The values below are calculated with PET-OMat-S in UPET 0.3.1 and cover the bulk modulus, maximum zone-centre phonon frequency without LO shift and volume per atom of 11 crystals of four elements.

| crystal | bulk modulus (GPa) | max. phonon at Γ, no LO shift (cm⁻¹) | volume per atom (Å³) |
|---|---|---|---|
| Ga3In2As4P (R3m) | 55.20 | 313 | 25.55 |
| Cu2GeTeS2 (Imm2) | 63.51 | 345 | 21.33 |
| Ti2CoNiSi2 (Pmn2_1) | 169.41 | 425 | 13.11 |
| LaFeBiO (P4/nmm) | 78.25 | 437 | 21.22 |
| Ti2VNiSi4 (Pm) | 146.55 | 458 | 13.83 |
| CoNi2PtB2 (Fmm2) | 255.57 | 501 | 9.67 |
| MgHfCu2O4 (P-6m2) | 131.96 | 521 | 12.33 |
| Y3Ti3Al2C2 (P4mm) | 94.94 | 683 | 18.77 |
| Al4Ga4SbN7 (Cm) | 111.07 | 764 | 12.92 |
| NbVIr2O8 (Cmm2) | 221.56 | 771 | 11.25 |
| MgW2P2O10 (P1) | 81.45 | 1082 | 13.15 |

The bulk modulus and the volume per atom run in opposite directions, with a higher bulk modulus generally going with a smaller volume per atom. Ti2CoNiSi2 departs from this trend: its bulk modulus is higher than that of MgHfCu2O4 (169.41 GPa against 131.96 GPa), yet its volume per atom is larger (13.11 Å³ against 12.33 Å³). The comparison of Ti2VNiSi4 with Al4Ga4SbN7 yields another exception. Here Ti2VNiSi4 shows the higher bulk modulus, 146.55 GPa against 111.07 GPa, and nonetheless its volume per atom is larger, 13.83 Å³ against 12.92 Å³.